Calculated density of states near the Fermi level, density and mean nearest-neighbour distance of crystals that contain indium

We calculated density of states near the Fermi level, density and mean nearest-neighbour distance for 10 crystals that contain indium with PBE. The unnamed code was used for all runs. The results are listed below.

| crystal | structure | DOS within 0.2 eV of the Fermi level (states/eV per atom) | density (g/cm³) | mean nearest-neighbour distance (Å) |
|---|---|---|---|---|
| NaSrInHg | P4/nmm | 0.6 | 5.9 | 3.3769 |
| MgIn5 | P-62m | 0.5 | 6.3 | 3.3188 |
| InSb | rock salt | 0.7 | 6.8 | 3.0740 |
| GaIn6Sb | P-6m2 | 0.5 | 6.8 | 3.3096 |
| La2InNiSb4 | P-4m2 | 0.3 | 7.4 | 3.0453 |
| InCoAgSb | Pmn2_1 | 0.6 | 8.2 | 2.6324 |
| La4InSnPb4 | P4/m | 0.6 | 8.3 | 3.1874 |
| In3Ni2 | P-3m1 | 0.3 | 8.4 | 2.6597 |
| InAu2Sb2 | I4/mmm | 0.4 | 9.3 | 2.9799 |
| In2Pd3Ge | R-3m | 0.5 | 9.5 | 2.6615 |

A higher density tends to go with a smaller mean nearest-neighbour distance. This is a tendency, not a strict rule. An exception: InAu2Sb2 has a higher density than InCoAgSb (9.3 g/cm³ against 8.2 g/cm³), yet its mean nearest-neighbour distance of 2.9799 Å is larger than the 2.6324 Å of InCoAgSb. Compare InCoAgSb (density 8.2 g/cm³, mean nearest-neighbour distance 2.6324 Å) with La4InSnPb4 (density 8.3 g/cm³, mean nearest-neighbour distance 3.1874 Å). The densities are close, the mean nearest-neighbour distances clearly differ.